The table below lists the formation energy, elastic constant C11 and elastic constant C44 of 8 crystals that contain palladium, all calculated with MACE-MPA-0 in MACE.

```
crystal      structure  formation energy (eV/atom)  C11 (GPa)  C44 (GPa)
FePd         CsCl type                      0.0575       97.2         92
MgPd         CsCl type                     −0.7398      109.0         55
Au3Pd3Sn2        P-6m2                     −0.2662      144.5         15
Fe7Co3NiPd3       P4mm                     −0.0111      244.7        111
Mn2NiPdSb2         R3m                     −0.2489      145.1         36
Co8Pd3Ir3         P3m1                      0.0798      393.5         74
FePdB2           I-4m2                     −0.0773      277.6         85
Pd5Ge2            R-3m                     −0.4042      169.2         30
```

Of all the crystals here, Co8Pd3Ir3 has the highest formation energy (0.0798 eV/atom) and MgPd the lowest (−0.7398 eV/atom). Look down the table and a trend appears: crystals whose formation energy is higher usually have an elastic constant C44 that is higher. Au3Pd3Sn2 and MgPd go against this trend. Au3Pd3Sn2 has the higher formation energy (−0.2662 eV/atom against −0.7398 eV/atom), yet its elastic constant C44 is lower, at 15 GPa against 55 GPa. The comparison of Co8Pd3Ir3 with Fe7Co3NiPd3 also goes against the trend. The formation energy of Co8Pd3Ir3 is higher (0.0798 eV/atom versus −0.0111 eV/atom), while its elastic constant C44 (74 GPa) is lower than that of Fe7Co3NiPd3 (111 GPa). Among the 3 crystals that contain iron, the mean formation energy is −0.0103 eV/atom. The remaining crystals average −0.3159 eV/atom.